We calculate the effective hole mass, Debye temperature and formation energy of 6 crystals that contain bismuth with LDA in CP2K, and the following table reports the results. The column of mean atomic masses follows from the formulas and owes nothing to the calculations.

```
crystal                mean atomic mass (u)  hole mass (mₑ)  elastic Debye temperature (K)  formation energy (eV/atom)
Al4Bi2SbAs (P-42m)                    90.32           0.109                          263.5                       -0.14
TiCoBi (half-Heusler)                105.26           0.702                          312.0                       -0.33
ZrTiCo2Bi2 (P-4m2)                   112.49           1.213                          310.2                       -0.39
Cd2BiSbO6 (R3)                        65.16           2.093                          311.4                       -1.30
Ga2InBiO6 (P-3m1)                     55.92           1.925                          423.2                       -1.76
Al3BiO6 (R3)                          38.59           1.609                          610.0                       -2.70
```

The Debye temperature spans a range from 263.5 K for Al4Bi2SbAs to 610.0 K for Al3BiO6. As a rule, though not without exception, the crystals with the higher formation energy show the lower Debye temperature. Compare TiCoBi with ZrTiCo2Bi2. The formation energy of TiCoBi is higher (-0.33 eV/atom against -0.39 eV/atom), while its Debye temperature is higher (312.0 K against 310.2 K). The 3 crystals that contain oxygen have a mean Debye temperature of 448.2 K, the others one of 295.2 K.